I run HSE06 calculations in the unnamed code for 15 crystals of space group I-42d, and the table shows the resulting minimum direct gaps. These values use structures that I first relax with r2SCAN. The column with the mean atomic mass needs no calculation beyond the formula.

| crystal | minimum direct gap (eV) | mean atomic mass (u) |
|---|---|---|
| In2SnTe | 0.25 | 119 |
| In2GeTe | 0.41 | 107 |
| Sc2SnTe | 0.86 | 84 |
| InCuTe2 | 0.98 | 108 |
| CuInS2 | 1.20 | 61 |
| Cd2TeSe | 1.42 | 108 |
| BeGeAs2 | 1.71 | 58 |
| MgSiAs2 | 1.81 | 51 |
| GaAlAs2 | 2.08 | 62 |
| LiAlTe2 | 3.13 | 72 |
| AlAgS2 | 3.16 | 50 |
| LiGaSe2 | 3.18 | 59 |
| LiAlSe2 | 3.97 | 48 |
| LiAlS2 | 4.59 | 25 |
| LiAlO2 | 7.15 | 16 |

On the whole, the minimum direct gap falls as the mean atomic mass rises: where the mean atomic mass is higher, the minimum direct gap tends to be smaller. Compare LiAlTe2 with BeGeAs2. The mean atomic mass is 72 u for LiAlTe2 and 58 u for BeGeAs2. The minimum direct gap is 3.13 eV and 1.71 eV. So LiAlTe2 has the higher mean atomic mass and yet the larger minimum direct gap. The mean minimum direct gap is 4.40 eV among the crystals that contain lithium (there are 5) and 1.39 eV among the others. With one element going down a group (LiAlO2 7.15 eV, LiAlS2 4.59 eV, LiAlSe2 3.97 eV, LiAlTe2 3.13 eV), the minimum direct gap falls step by step. Of all the crystals here, LiAlO2 comes out with the largest minimum direct gap (7.15 eV), while In2SnTe has the smallest (0.25 eV).